The table lists the elastic constant C11 and longitudinal speed of sound of 8 crystals that contain tellurium, all calculated with PBE in GPAW.

```
crystal       structure  C11 (GPa)  longitudinal speed of sound (km/s)
HgTe        zinc blende      44.56                                2.65
ZnTe          rock salt      91.27                                3.51
Ge4Te3S             R3m      79.27                                3.42
Hg3TeSeS           P3m1      62.22                                2.81
Rb2TeBr6          Fm-3m      13.86                                2.00
Be2HgTe2Se        I-4m2      91.29                                3.79
Cd4TeSe3          P-43m      54.49                                3.39
ZnCdTe2           I-42d      55.27                                3.38
```

Of all entries, Be2HgTe2Se shows the highest longitudinal speed of sound (3.79 km/s), while Rb2TeBr6 shows the lowest (2.00 km/s). As a rule, the crystals with the higher longitudinal speed of sound also show the higher elastic constant C11. Cd4TeSe3 and Hg3TeSeS run against this trend: Cd4TeSe3 has the higher longitudinal speed of sound (3.39 km/s against 2.81 km/s), yet its elastic constant C11 is lower, 54.49 GPa against 62.22 GPa.